Survey of band gap, elastic constant C44 and transverse speed of sound across crystals that contain sulfur

Below are 11 crystals that contain sulfur. For each, the band gap, elastic constant C44 and transverse speed of sound were calculated with PBEsol, using VASP.

| crystal | band gap (eV) | C44 (GPa) | transverse speed of sound (km/s) |
|---|---|---|---|
| Y2SO2 (P-3m1) | 2.892 | 83 | 3.7 |
| NbSF2 (P4/mmm) | 0.000 | 27 | 3.6 |
| Sr2MgS3 (P-3m1) | 2.279 | 42 | 3.1 |
| Ga2SiS (I-42d) | 1.317 | 47 | 3.1 |
| AlPS4 (I-4) | 2.151 | 27 | 2.6 |
| Zn4Se3S (P3m1) | 1.334 | 24 | 2.4 |
| YPS4 (I-4) | 1.415 | 18 | 2.3 |
| In2NiS4 (spinel) | 0.000 | 32 | 2.3 |
| TlCuS2 (P-4m2) | 0.000 | 30 | 1.9 |
| ZnHg3Se2S2 (P3m1) | 0.000 | 15 | 1.5 |
| Hg5TeSeS3 (R3m) | 0.000 | 12 | 1.3 |

At the top of the range lies Y2SO2, with a transverse speed of sound of 3.7 km/s. At the bottom lies Hg5TeSeS3, with 1.3 km/s. On the whole, the transverse speed of sound is higher where the elastic constant C44 is higher. This is a tendency, not a law. Compare TlCuS2 and Zn4Se3S. The elastic constant C44 of TlCuS2 is higher, at 30 GPa against 24 GPa. Yet its transverse speed of sound is lower: 1.9 km/s against 2.4 km/s. On average, the transverse speed of sound is 1.7 km/s for the 3 crystals that contain selenium, and 2.8 km/s for the rest.